Computed Poisson's ratio and maximum zone-centre phonon frequency without LO shift of crystals that contain tungsten

Below are 12 crystals that contain tungsten. For each, the Poisson's ratio and maximum zone-centre phonon frequency without LO shift were calculated with rVV10, using the unnamed code.

```
crystal    structure  Poisson's ratio  max. phonon at Γ, no LO shift (cm⁻¹)
WMo3Te8         Imm2             0.23                                 271.5
WMoSe4         P-6m2             0.24                                 329.6
WMoS4          P-6m2             0.24                                 444.1
WMo3S8         P-6m2             0.24                                 445.5
WMoTe4            Cm             0.24                                 261.7
VW3Se2S6        P3m1             0.25                                 408.6
TaW3Se2S6       P3m1             0.25                                 402.4
WMoTe2S2          Cm             0.26                                 375.1
ReWTeS3       P2_1/m             0.26                                 383.5
W2MoO6          P3m1             0.27                                 697.2
W3Te5O            Cm             0.27                                 467.9
PtWTe4          P2/m             0.29                                 175.1
```

The table gives no sign of a clear link between the maximum zone-centre phonon frequency without LO shift and the Poisson's ratio. Consider the 6 crystals that contain tellurium. Their mean maximum zone-centre phonon frequency without LO shift is 322.5 cm⁻¹. The remaining crystals average 454.6 cm⁻¹. The maximum zone-centre phonon frequency without LO shift spans a range from 175.1 cm⁻¹ for PtWTe4 to 697.2 cm⁻¹ for W2MoO6.